Calculation of minimum direct gaps for crystals of three elements

The table lists the minimum direct gaps of 9 crystals of three elements, as calculated with GLLB-SC in GPAW. The crystal structures had been relaxed with PBE before these calculations were made. It should be kept in mind that the mean atomic mass is given by the formula alone.

```
crystal                    minimum direct gap (eV)  mean atomic mass (u)
SiSn3O8 (C2/m)                                 3.0                 42.68
GaInTe2 (I222)                                 0.4                109.94
Rb2SnBr6 (Fm-3m)                               2.9                 85.45
CdZnS2 (P-4m2)                                 2.6                 60.48
SiC5N8 (I-4)                                   2.1                 14.30
GeSn3O8 (Cmmm)                                 2.5                 46.40
Hf3GeO8 (C2)                                   8.8                 61.34
SrZrO3 (P4mm)                                  6.7                 45.37
SiPbO3 (cubic perovskite)                      4.6                 56.66
```

No clear relation between the minimum direct gap and the mean atomic mass is seen in this table.